## Table: c-axis Drude plasma energy, density and Debye temperature of crystals that contain germanium

The table lists c-axis Drude plasma energy, density and Debye temperature for 6 crystals that contain germanium. All values were calculated with PBEsol in VASP.

| crystal | c-axis Drude plasma energy (eV) | density (g/cm³) | elastic Debye temperature (K) |
|---|---|---|---|
| SrPd2Ge2 (I4/mmm) | 5.6 | 7.60 | 261.88 |
| NiRuGe2 (P4/mmm) | 4.5 | 9.70 | 313.22 |
| WMoSiGe (P3m1) | 4.2 | 10.47 | 436.42 |
| Sc2GeTe (R-3m) | 2.7 | 5.36 | 327.09 |
| HfNiGe (P6_3mc) | 1.5 | 11.30 | 384.83 |
| ZrNiGe (P6_3mc) | 1.5 | 7.93 | 447.44 |

The Debye temperature ranges from 261.88 K for SrPd2Ge2 to 447.44 K for ZrNiGe. Debye temperature and c-axis Drude plasma energy tend to move in opposite directions. Where the Debye temperature is higher, the c-axis Drude plasma energy is usually lower. The tendency does not hold for WMoSiGe and Sc2GeTe. The Debye temperature is 436.42 K for WMoSiGe and 327.09 K for Sc2GeTe. The c-axis Drude plasma energy is 4.2 eV for WMoSiGe and 2.7 eV for Sc2GeTe, so higher for WMoSiGe.